The 12 crystals that contain magnesium in the table were treated with PET-OMat-S in UPET, and their c-axis lattice thermal conductivity at 300 K and volume per atom are given as calculated. The mean atomic mass is independent of the calculations, being determined by the formula.

```
crystal	structure	c-axis lattice thermal conductivity at 300 K (W/(m K))	mean atomic mass (u)	volume per atom (Å³)
MgF2	rutile	23.91	20.77	11.4
MgS	wurtzite	35.32	28.18	23.1
MgZn2O3	I4/mmm	7.53	33.84	10.0
Mg3Cd2O5	R-3m	4.43	37.77	11.2
Mg2SeS	P-4m2	13.86	39.91	25.0
Mg2SeS	P3m1	13.01	39.91	25.0
MgCd2S3	I-4m2	7.93	57.55	25.1
SrMg2Sb2	P-3m1	4.98	75.95	30.8
MgCd2Se3	I-4m2	5.07	81.01	28.9
MgCd2Te3	I-4m2	4.21	105.32	35.7
MgPb2Se3	P-3m1	0.85	112.60	26.9
MgCdHgTe3	P3m1	1.37	120.02	35.9
```

The lowest c-axis lattice thermal conductivity at 300 K, 0.85 W/(m K), belongs to MgPb2Se3, and the highest, 35.32 W/(m K), to MgS. The mean atomic mass broadly decreases as the c-axis lattice thermal conductivity at 300 K increases across the table. The trend does not hold for MgCd2S3 relative to Mg3Cd2O5. The c-axis lattice thermal conductivity at 300 K is higher for MgCd2S3 (7.93 W/(m K)) than for Mg3Cd2O5 (4.43 W/(m K)), while the mean atomic mass is higher for MgCd2S3 (57.55 u) than for Mg3Cd2O5 (37.77 u). Averaged over the 4 crystals that contain sulfur, the c-axis lattice thermal conductivity at 300 K is 17.53 W/(m K), against 6.54 W/(m K) for the rest.